Computed gap between filled and empty levels and maximum atomic spin moment of point defects in crystals that contain tantalum

Gathered in the table are 8 point defects in crystals that contain tantalum, together with their gap between filled and empty levels and maximum atomic spin moment as calculated with VASP using HSE06. Structural relaxation preceded the calculations and was performed with r2SCAN.

| crystal | crystal structure | defect | gap between filled and empty levels (eV) | max. spin moment of an atom (μB) |
|---|---|---|---|---|
| Y3TaO7 | Cmcm | Hf-doped, cell of 44 atoms | 0.00 | 0.2 |
| ScTaO4 | P2/c | Hf-doped, cell of 24 atoms | 0.00 | 0.3 |
| TaVO5 | Pnma | Ti-doped, cell of 28 atoms | 0.00 | 0.2 |
| LiTaO3 | R3c | 25% Te | 0.69 | 0.3 |
| CaTaAlO5 | C2/c | Hg-doped, cell of 32 atoms | 0.95 | 0.3 |
| Y2TaNbO8 | C2 | Nb-on-Y antisite (site 1 of 2), cell of 24 atoms | 1.32 | 1.6 |
| Ta2O5 | Cmmm | 8.33% Mo | 1.99 | 0.9 |
| MgTa2O6 | P4_2/mnm | Ru-doped, cell of 36 atoms | 2.48 | 2.2 |

In most of these crystals a larger gap between filled and empty levels is matched by a larger maximum atomic spin moment, although this holds as a tendency rather than a rule. A counterexample is provided by Ta2O5 with 8.33% Mo, whose gap between filled and empty levels is larger than that of the Nb-on-Y antisite in Y2TaNbO8 (1.99 eV against 1.32 eV) while its maximum atomic spin moment is smaller (0.9 μB against 1.6 μB).